All values in the following table come from PBE+D3(BJ) calculations in VASP and give the Fermi velocity, density and volume per atom of 7 crystals that contain indium.

| crystal | mean Fermi velocity (×10⁵ m/s) | density (g/cm³) | volume per atom (Å³) |
|---|---|---|---|
| InAg3 (Cu3Au type) | 12.1 | 10.1 | 18.01 |
| LiIn (P4/mmm) | 12.0 | 5.5 | 18.38 |
| InS (NiAs type) | 7.2 | 5.5 | 22.18 |
| InCuSeS (P3m1) | 2.7 | 5.2 | 22.90 |
| In2SbP (P4mm) | 5.0 | 6.4 | 24.68 |
| In2SbAs (P4mm) | 5.5 | 6.9 | 25.58 |
| InSn (C2/m) | 13.0 | 7.3 | 26.44 |

Crystals with a higher density mostly have a higher Fermi velocity as well, although the trend is not strict. One exception to this is In2SbAs, which has a higher density than LiIn (6.9 g/cm³ against 5.5 g/cm³), yet its Fermi velocity of 5.5 ×10⁵ m/s is lower than the 12.0 ×10⁵ m/s of LiIn. Of all the crystals in the table, InAg3 has the highest density at 10.1 g/cm³, while InCuSeS has the lowest at 5.2 g/cm³.